I calculated the change in volume per atom and distance to the site's neighbours of 8 point defects in crystals that contain molybdenum with PET-OMat-S, using UPET 0.3.1, and the values are collected below.

\begin{tabular}{lrrrr}
\hline
crystal & crystal structure & defect & change in volume (\%) & mean distance to neighbours (Å) \\
\hline
HfMo2 & cubic Laves & Zn-doped, cell of 24 atoms & -0.50 & 2.6853 \\
Al5Mo & R-3c & W-doped, cell of 48 atoms & 0.02 & 2.7891 \\
Mo2C & Pbcn & 6.25\% W & 0.09 & 2.1126 \\
W3MoO12 & Cm & 8.33\% N & 0.67 & 1.8639 \\
Zr2Mo2SiC3 & P6\_3mc & 25\% Al & 0.80 & 2.9192 \\
TiMoN2 & P-3m1 & Nb-doped, cell of 36 atoms & 0.82 & 2.1827 \\
Nb2WMo & Pmm2 & 25\% Pb & 3.68 & 3.0672 \\
Ba3MoO6 & C2/m & P-doped, cell of 30 atoms & 4.59 & 2.5995 \\
\hline
\end{tabular}

P-doped Ba3MoO6 has the largest change in volume per atom in the table (4.59 %), and Zn-doped HfMo2 has the smallest change in volume per atom (-0.50 %). The distance to the site's neighbours and the change in volume per atom do not appear to be related in any clear way here.